The following table contains calculated maximum zone-centre phonon frequency without LO shift, density and Young's modulus for 11 crystals of space group Cmmm. All calculations used PBEsol and were run in the unnamed plane-wave code.

```
crystal      max. phonon at Γ, no LO shift (cm⁻¹)  density (g/cm³)  Young's modulus (GPa)
Al3Pt5                                        370            15.21                    223
W2Si3Ge                                       438            10.57                    439
RuWO4                                         771             9.03                    308
Y2AlGaNi8                                     413             7.56                    190
Al3CoRu2                                      387             7.50                    288
SiSn2PbO8                                     756             7.29                    234
GaIn3                                         127             7.26                     14
CrIn2TeO8                                     743             6.33                    199
V4C3                                          769             5.88                    427
SiGeO4                                        871             5.29                    412
Cs2Pb2I3Br3                                   131             4.81                     19
```

The Young's modulus ranges from 14 GPa for GaIn3 to 439 GPa for W2Si3Ge. There is a broad tendency for the maximum zone-centre phonon frequency without LO shift to increase with the Young's modulus: entries with a higher Young's modulus mostly show a higher maximum zone-centre phonon frequency without LO shift. A comparison of W2Si3Ge and RuWO4 runs against this tendency. W2Si3Ge has the higher Young's modulus of the two (439 GPa against 308 GPa), while its maximum zone-centre phonon frequency without LO shift (438 cm⁻¹) is lower than that of RuWO4 (771 cm⁻¹). Taking the 3 entries that contain silicon separately, we obtain a mean Young's modulus of 362 GPa, against 208 GPa for the rest of the table.